# Crystals of four elements: net spin moment per atom and volume per atom

Using VASP 6.6.1 with PBEsol, net spin moment per atom and volume per atom were computed for 16 crystals of four elements, and these values make up the table below. Keep in mind that the mean atomic mass follows from the formula alone.

| crystal | mean atomic mass (u) | net moment per atom (μB) | volume per atom (Å³) |
|---|---|---|---|
| Cr2AlGaO6 (R3) | 29.7 | 0.60 | 9.385 |
| MgTi4MnO8 (F-43m) | 28.5 | 0.24 | 10.747 |
| SrFeSnBi (I4/mmm) | 117.8 | 0.00 | 26.365 |
| TiCrCN (R3m) | 31.5 | 0.38 | 8.959 |
| La2TiVS6 (Fm-3m) | 56.9 | 0.13 | 19.627 |
| HfCrNO (R3m) | 65.1 | 0.25 | 10.200 |
| TiCo3Pt3Mo (P-4m2) | 113.2 | 0.15 | 13.121 |
| MnNi5CuPt (Pmmm) | 75.9 | 0.71 | 11.380 |
| CdFeIrPb (P4mm) | 141.9 | 0.64 | 17.156 |
| MgTi2NiO6 (R3) | 27.5 | 0.20 | 9.997 |
| MnNiSeS (Pmc2_1) | 56.2 | 0.75 | 16.991 |
| Ta2MnSnO8 (C2/m) | 55.3 | 0.42 | 14.368 |
| TiAl3Co3Mo (R-3m) | 50.2 | 0.14 | 12.842 |
| CoPdSiGe (P4mm) | 66.5 | 0.02 | 13.181 |
| La2VMnS6 (Fm-3m) | 57.6 | 0.51 | 19.172 |
| Hf2Nb2CrN5 (I4/mmm) | 66.5 | 0.22 | 10.540 |

Of all entries, MnNiSeS shows the largest net spin moment per atom (0.75 μB), while SrFeSnBi shows the smallest (0.00 μB). No clear connection between volume per atom and net spin moment per atom can be read from these values. The 3 crystals that contain cobalt have a mean net spin moment per atom of 0.10 μB. The others average 0.39 μB.